Calculations with PBEsol in Quantum ESPRESSO 7.5 gave the volume per atom, density and formation energy shown here. The set covers 7 crystals of space group Imm2 that contain molybdenum. Mean atomic mass is a property of the formula, not an output of the calculations.

```
crystal	mean atomic mass (u)	volume per atom (Å³)	density (g/cm³)	formation energy (eV/atom)
Ti3Al8Mo	38	15.3	4.112	-0.3713
TiTa2Al8Mo	60	15.5	6.454	-0.2590
TiMo3N2	61	11.7	8.620	-0.7570
WMoN2	77	10.0	12.801	-0.4331
NbMo	94	16.3	9.641	-0.1017
ZrHfW2Mo2	138	17.8	12.881	-0.1467
HfTaW2Mo2	153	17.2	14.753	-0.0634
```

Top of the range in density: HfTaW2Mo2, 14.753 g/cm³. Bottom: Ti3Al8Mo, 4.112 g/cm³. A higher mean atomic mass usually goes with a higher density in this table.

Not all pairs follow the trend. NbMo has a higher mean atomic mass than WMoN2 (94 u vs. 77 u). Its density is lower, though: 9.641 g/cm³ vs. 12.801 g/cm³. Why NbMo is less dense than WMoN2: its atoms take up more room. The volumes per atom are 16.3 Å³ and 10.0 Å³. This is enough to offset the heavier atoms of NbMo. Split the table by whether the crystals contain tungsten. The 3 that do have a mean density of 13.478 g/cm³. The others have 7.207 g/cm³.